**Computed density and volume per atom of crystals of space group Cm**

The following table covers 18 crystals of space group Cm and gives their density and volume per atom as calculated with PBEsol in VASP.

```
crystal         density (g/cm³)  volume per atom (Å³)
CaNbVO6                   4.021                  12.8
ZrTiO4                    4.236                  13.3
NbVW2Si5                  8.690                  13.8
Al2GaAsN2                 4.473                  14.0
Sc2AlGa3P3N3              4.008                  15.9
Ga2In4As3N3               6.183                  19.4
Si8Ge3C                   3.185                  19.8
Ba2CuAgO3                 5.516                  21.2
AlGa3InAsP4               4.226                  21.6
Ta2Nb4S15                 4.285                  22.4
ZnCd3S4                   4.725                  23.3
Al3GaIn2As6               4.682                  24.5
AlGa2In3As6               5.231                  25.4
Zn3HgTe3Se                6.348                  28.1
Mg2ZnCd3Te2Se4            4.983                  28.4
Cd6Te4SeS                 5.702                  31.5
Al2GaIn3Sb6               5.220                  31.8
Ca4TeSe3                  2.993                  36.4
```

NbVW2Si5 tops the table in density with 8.690 g/cm³. Ca4TeSe3 sits at the bottom with 2.993 g/cm³. The table shows no clear relation between the volume per atom and the density. We compute density as mean atomic mass over volume per atom. For mass in u and volume in Å³, the factor 1.6605 converts the result to g/cm³. NbVW2Si5 and Al2GaAsN2 agree closely in volume per atom at 13.8 Å³ and 14.0 Å³, but their densities of 8.690 g/cm³ and 4.473 g/cm³ are clearly apart.